### Substitution energy and gap between filled and empty levels for a set of selenium-doped crystals that contain sulfur

Below are 11 selenium-doped crystals that contain sulfur. Their substitution energy and gap between filled and empty levels were calculated using r2SCAN as implemented in GPAW.

| crystal | crystal structure | defect | substitution energy (eV) | gap between filled and empty levels (eV) |
|---|---|---|---|---|
| BaS2 | C2/c | Se-doped, cell of 24 atoms | 0.17 | 1.79 |
| ZrSn3S8 | R-3m | Se-doped, cell of 24 atoms | 0.16 | 0.96 |
| MgCdS2 | P3m1 | Se-doped, cell of 36 atoms | 0.33 | 2.45 |
| CdHgS2 | R3m | Se-doped, cell of 28 atoms | 0.10 | 0.53 |
| KPt2S3 | R-3m | Se-doped, cell of 24 atoms | 0.19 | 1.34 |
| KS | P-62m | Se-doped, cell of 36 atoms | 0.07 | 1.72 |
| ZrSO | P4/nmm | Se-doped, cell of 24 atoms | 0.66 | 1.17 |
| PbS | rock salt | Se-doped, cell of 32 atoms | 0.08 | 0.63 |
| Zn2HgS3 | P3m1 | Se-doped, cell of 36 atoms | 0.26 | 0.63 |
| CdS2 | Pa-3 | Se-doped, cell of 24 atoms | 0.16 | 1.47 |
| ZrHfSn2S8 | C2/m | Se-doped, cell of 24 atoms | 0.32 | 0.59 |

Knowing the substitution energy of a crystal here says little about its gap between filled and empty levels. At the top end, Se-doped MgCdS2 reaches a gap between filled and empty levels of 2.45 eV, and at the bottom end Se-doped CdHgS2 has 0.53 eV.